The table below collects the density and formation energy for 17 crystals that contain oxygen, computed with MACE-MPA-0+D3(BJ) in MACE. These are calculations, so they do not show whether every crystal here can be made. A few exist only on paper.

\begin{tabular}{lrrr}
\hline
crystal & structure & density (g/cm³) & formation energy (eV/atom) \\
\hline
TiSnO4 & Cmmm & 5.58 & -2.5532 \\
TeSe3O12 & P-1 & 5.32 & -0.4913 \\
Lu2Si2O7 & P2\_1/m & 6.41 & -3.4930 \\
Sr2HfPbO6 & P4/mmm & 7.46 & -2.7284 \\
NaGeNO & Pca2\_1 & 4.01 & -1.2144 \\
HfTiO4 & I4\_1md & 6.99 & -3.4652 \\
KGaGeO4 & P6\_3 & 3.59 & -2.0437 \\
LuScO3 & I4/mcm & 6.76 & -3.1813 \\
LuTaO4 & Imm2 & 9.02 & -3.4018 \\
Ba2ZrTiO6 & P4mm & 5.97 & -3.3913 \\
BaHf2SnO6 & Amm2 & 8.09 & -3.1797 \\
HfGeO4 & Pc & 8.29 & -2.8047 \\
Nb2O5 & I4/mmm & 3.27 & -2.5119 \\
MgAlGa3CdO8 & R3m & 5.47 & -2.2993 \\
LiNbAlBiO6 & Pm & 5.88 & -2.4432 \\
Mg2ZrGeO6 & Pmm2 & 3.95 & -2.5062 \\
SrMgHfTiO6 & F-43m & 5.75 & -3.1238 \\
\hline
\end{tabular}

If we look down the density column, LuTaO4 has the highest density, 9.02 g/cm³, while Nb2O5 has the lowest density, 3.27 g/cm³. Most of the time, the crystal with the higher density is the one with the lower formation energy. Not every pair fits. With 8.29 g/cm³, HfGeO4 has a higher density than Lu2Si2O7 (6.41 g/cm³), and still its formation energy of −2.8047 eV/atom is higher than that of Lu2Si2O7, −3.4930 eV/atom. In density, NaGeNO and Mg2ZrGeO6 are almost level, 4.01 g/cm³ against 3.95 g/cm³. In formation energy they are clearly apart, −1.2144 eV/atom against −2.5062 eV/atom.